# Crystals that contain selenium and their density of states near the Fermi level, volume per atom and band gap

For 13 crystals that contain selenium, we calculated the density of states near the Fermi level, volume per atom and band gap with r2SCAN as implemented in VASP 6.6.1.

| crystal | DOS within 0.2 eV of the Fermi level (states/eV per atom) | volume per atom (Å³) | band gap (eV) |
|---|---|---|---|
| Zn2SeS (R-3m) | 0.188 | 17.5 | 0.0 |
| YSe (wurtzite) | 1.730 | 31.8 | 0.0 |
| HfWTe2Se2 (P2/m) | 0.546 | 26.4 | 0.0 |
| HoSe (rock salt) | 1.961 | 24.0 | 0.0 |
| NbSe (Pm-3m) | 0.585 | 21.3 | 0.0 |
| Sn2Te2SeS (Pm) | 0.192 | 30.0 | 0.0 |
| Co2NiSe4 (C2/m) | 0.549 | 16.4 | 0.0 |
| Zn2TeSe (R-3m) | 0.272 | 21.1 | 0.0 |
| Sc2GeTe2Se2 (R-3m) | 0.702 | 30.0 | 0.0 |
| TeSe3 (R-3c) | 0.483 | 25.1 | 0.0 |
| Au3Se2 (P-42_1m) | 0.749 | 22.5 | 0.0 |
| TbSe (rock salt) | 4.620 | 23.9 | 0.0 |
| In2Se3 (R-3m) | 0.874 | 24.9 | 0.0 |

The largest volume per atom in the table belongs to YSe, at 31.8 Å³, and the smallest volume per atom to Co2NiSe4, at 16.4 Å³. We find no clear link between the volume per atom and the density of states near the Fermi level in this set. HoSe and TbSe match closely in volume per atom (24.0 Å³, 23.9 Å³) but not in density of states near the Fermi level (1.961 states/eV per atom, 4.620 states/eV per atom).

Calculations such as these cannot show whether every crystal in the set can be made. Some are known only on paper.